The following table contains the elastic constant C44, transverse speed of sound and elastic constant C12 of 10 crystals of three elements. These values were obtained by calculation with SevenNet-l3i5, run in SevenNet 0.13.0.

```
crystal      structure  C44 (GPa)  transverse speed of sound (km/s)  C12 (GPa)
CdPbSe2           R-3m       24.9                              1.68       45.3
ZrCrN2             P-6       16.9                              2.50      247.9
WMoC             I-4m2       63.2                              2.46      189.7
GeSeS           P4/mbm       16.4                              2.05       68.5
Ta2VN3             R32      115.4                              3.23      205.8
HfGeSe4         I4_1/a       22.1                              1.82       59.9
In2SnTe          I-42d        5.6                              1.07       28.7
Tl3As5O9          P31m        2.1                              0.72        0.6
BaHF      half-Heusler       22.3                              2.25       24.1
HfPtSi    half-Heusler       38.3                              1.71      128.6
```

A higher transverse speed of sound was usually found in the crystals whose elastic constant C12 was higher. Compared with BaHF, HfPtSi had a higher elastic constant C12, 128.6 GPa against 24.1 GPa, and yet a lower transverse speed of sound, 1.71 km/s against 2.25 km/s, contrary to the tendency. The transverse speed of sound ranged from 0.72 km/s for Tl3As5O9 to 3.23 km/s for Ta2VN3.